Below are electron affinity and minimum direct gap of 10 single layers, all computed with HSE03 using VASP. Structures were relaxed beforehand with rev-vdW-DF2.

```
crystal,electron affinity (eV),minimum direct gap (eV)
BN,1.07,5.84
GeS,3.12,2.26
GeSe,3.27,1.44
Sn2SeS,3.27,1.48
Pb2TeSe,3.39,1.24
Sn2TeSe,3.55,0.64
Ge2TeSe,3.59,0.89
BAs,4.06,1.07
Sc2Ge2S5,4.87,1.35
ZrSn2Se6,5.55,1.33
```

- The electron affinity spans from 1.07 eV for BN to 5.55 eV for ZrSn2Se6.
- Where the electron affinity is larger, the minimum direct gap is usually smaller.
- This does not hold for ZrSn2Se6 and Sn2TeSe. Although ZrSn2Se6 has the larger electron affinity (5.55 eV against 3.55 eV), its minimum direct gap of 1.33 eV is larger than the 0.64 eV of Sn2TeSe.